MACE 0.3.16 calculations at the MACE-MPA-0 level gave the defect formation energy, maximum shift of a host atom and outward shift of the neighbours of 8 point defects in crystals that contain indium shown in the table.

| crystal | crystal structure | defect | defect formation energy (eV) | max. shift of a host atom (Å) | mean outward shift of neighbours (Å) |
|---|---|---|---|---|---|
| Al2Ga3InSb6 | Cm | In-on-Sb antisite (site 3 of 4), cell of 36 atoms | 1.08 | 0.047 | -0.004 |
| Al2Ga3InN6 | Cm | Al-on-Ga antisite (site 1 of 3), cell of 24 atoms | -1.72 | 0.057 | -0.049 |
| AlIn5As6 | P3m1 | As-on-In antisite (site 5 of 5), cell of 36 atoms | 1.42 | 0.073 | -0.054 |
| YInPt | P-62m | Pt vacancy (next to 3 In and 6 Y), cell of 26 atoms | 2.64 | 0.074 | 0.015 |
| InBiSe3 | – | In-on-Bi antisite, sheet, cell of 35 atoms | -0.30 | 0.152 | -0.149 |
| Al3InC3 | P-6m2 | Al-on-In antisite, cell of 28 atoms | -0.55 | 0.211 | -0.211 |
| Al2In4Sb5P | P3m1 | P-on-In antisite (site 3 of 4), cell of 36 atoms | 1.01 | 0.257 | -0.204 |
| GaInAs2 | P3m1 | In vacancy (site 3 of 3), cell of 35 atoms | 2.35 | 0.449 | -0.381 |

The maximum shift of a host atom and the outward shift of the neighbours tend to change in opposite directions: crystals with a larger maximum shift of a host atom mostly have a smaller outward shift of the neighbours. This does not hold for the Pt vacancy in YInPt and the Al-on-Ga antisite in Al2Ga3InN6: the Pt vacancy in YInPt has the larger maximum shift of a host atom of the two, 0.074 Å compared with 0.057 Å, while its outward shift of the neighbours of 0.015 Å is larger than the -0.049 Å of the Al-on-Ga antisite in Al2Ga3InN6. The outward shift of the neighbours ranges from -0.381 Å for the In vacancy in GaInAs2 to 0.015 Å for the Pt vacancy in YInPt. The energies listed are for neutral defects, where atoms are exchanged with the pure elements.